### Data brief: density, lattice parameter a and formation energy of crystals of space group Pmm2 that contain indium

Using WC in SIESTA 5.4.2, the density, lattice parameter a and formation energy were calculated for 14 crystals of space group Pmm2 that contain indium, and the results are tabulated below.

| crystal | density (g/cm³) | a (Å) | formation energy (eV/atom) |
|---|---|---|---|
| GaInBiAs | 6.4 | 4.3643 | -0.0459 |
| GaIn3As3N | 5.8 | 4.0247 | -0.0782 |
| GaIn3Sb4 | 5.6 | 4.5638 | -0.0795 |
| InAgAu2 | 14.0 | 3.4506 | -0.1356 |
| GaInSbAs | 5.5 | 4.3168 | -0.1453 |
| GaIn3As3P | 5.3 | 4.1999 | -0.2139 |
| GaIn3As4 | 5.4 | 4.2533 | -0.2320 |
| GaIn3P4 | 4.6 | 4.1012 | -0.2340 |
| AlIn7As8 | 5.3 | 4.2934 | -0.2411 |
| Lu2Zn3In3 | 9.3 | 4.2172 | -0.2947 |
| Lu2Al3In3 | 7.8 | 4.3226 | -0.3636 |
| Al2In2AsP3 | 4.0 | 4.0547 | -0.3733 |
| Lu2In3Sn3 | 9.0 | 4.5474 | -0.3885 |
| Lu2Ga3In3 | 9.1 | 4.3213 | -0.4153 |

Sorting by density does not bring the lattice parameter a into any clear order. The lattice parameter a of GaIn3Sb4 is the largest in the table, at 4.5638 Å, and that of InAgAu2 the smallest, at 3.4506 Å.